For 14 films that contain gallium, the ionisation energy and minimum direct gap were calculated with PBEsol, using VASP 6.6.1, and are given in the following table.

| crystal | crystal structure | film | ionisation energy (eV) | minimum direct gap (eV) |
|---|---|---|---|---|
| Ga3SbAs2(10-10) | – | 10 Å, Sb at the surface | 4.157 | 0.3 |
| Ga3Sb2P(10-10) | – | 11 Å, P at the surface | 4.913 | 0.4 |
| Ga4InAs5(100) | I-4 | 4.6 Å | 4.742 | 0.5 |
| GaIn2SbAs2(010) | Imm2 | 12.9 Å | 4.571 | 0.5 |
| Ga2SbAs(110) | – | 8 Å, Sb at the surface | 4.411 | 0.9 |
| AlGa2P3(100) | C2 | 11.6 Å | 5.435 | 1.1 |
| Sc5GaN6(010) | C2/m | 9.4 Å | 3.568 | 1.1 |
| AlGa3Sb4(11-20) | P3m1 | 8.6 Å | 4.865 | 1.2 |
| Ga3In2As4P(100) | I-4m2 | 4.1 Å | 5.090 | 1.2 |
| GaAuO3(010) | Cc | 12.5 Å | 6.342 | 1.4 |
| GaP(11-20) | wurtzite | 15.3 Å | 5.269 | 1.6 |
| Ga2PN(11-20) | P3m1 | 3.5 Å | 5.500 | 2.2 |
| ScGaO3(001) | Pnma | 10.0 Å | 6.442 | 2.9 |
| GaCl2(001) | Pnna | 14.2 Å | 7.001 | 3.6 |

A higher ionisation energy goes, as a rule, with a larger minimum direct gap. A counterexample is provided by Ga3Sb2P(10-10) and Sc5GaN6(010). The ionisation energy is 4.913 eV for Ga3Sb2P(10-10) and 3.568 eV for Sc5GaN6(010), so that of Ga3Sb2P(10-10) is higher. The minimum direct gap is 0.4 eV for Ga3Sb2P(10-10) and 1.1 eV for Sc5GaN6(010), so that of Ga3Sb2P(10-10) is smaller. The minimum direct gap ranges from 0.3 eV for Ga3SbAs2(10-10) to 3.6 eV for GaCl2(001). The mean minimum direct gap is 0.7 eV over the 5 crystals that contain antimony and 1.7 eV over the remaining ones.